**Surface energy and net spin moment per atom of films with (100) faces**

Quantum ESPRESSO 7.5 calculations at the PBEsol level were carried out for 9 films with (100) faces, and the resulting surface energy and net spin moment per atom are tabulated below.

| crystal | crystal structure | film | surface energy (J/m²) | net moment per atom (μB) |
|---|---|---|---|---|
| NiCu(100) | C2/m | 9.9 Å | 2.377 | 0.2 |
| Li2CrF6(100) | P4_2/mnm | 4.6 Å | 0.838 | 0.2 |
| LiNiO2(100) | C2/m | 4.7 Å | 0.872 | 0.2 |
| Ni2Cu(100) | I4/mmm | 6.2 Å | 2.460 | 0.4 |
| MnCoB2(100) | Pmn2_1 | 7.5 Å | 3.360 | 0.5 |
| GaFe2N(100) | P2_1 | 8.1 Å | 1.103 | 0.6 |
| CoNi2(100) | C2/m | 6.0 Å | 2.506 | 1.1 |
| Co2PtIr(100) | I-4m2 | 5.5 Å | 2.829 | 1.1 |
| FeCo(100) | Cmmm | 8.4 Å | 2.927 | 2.2 |

The net spin moment per atom is mostly larger where the surface energy is higher. This tendency is not followed by MnCoB2(100) and CoNi2(100). Although MnCoB2(100) has the higher surface energy (3.360 J/m² against 2.506 J/m²), its net spin moment per atom is smaller (0.5 μB against 1.1 μB).